### Crystals of space group P-6m2 that contain antimony: minimum optical phonon frequency and density

Below are the minimum optical phonon frequency and density of 7 crystals of space group P-6m2 that contain antimony, as calculated using PET-MAD-S 1.6 in UPET 0.3.1. The mean atomic mass is not a calculated result: it follows directly from the chemical formula.

```
crystal,min. optical phonon at Γ (cm⁻¹),mean atomic mass (u),density (g/cm³)
InPd2Sb,107.1,112.36,9.212
K6BiSb,35.8,70.67,2.657
Ti4InSbC2,69.1,56.51,6.276
BaPtSb,51.6,151.39,8.447
LaPtSb,34.7,151.92,9.882
Sc2TaSbN4,-110.1,56.08,7.872
SrPtSb,65.3,134.82,8.315
```

For this set of crystals, knowing the density gives little guide to the minimum optical phonon frequency. The highest minimum optical phonon frequency belongs to InPd2Sb (107.1 cm⁻¹) and the lowest to Sc2TaSbN4 (−110.1 cm⁻¹).

For clarity, any negative phonon frequency listed in the table stands for an imaginary mode and signifies that the structure is not stable in this form.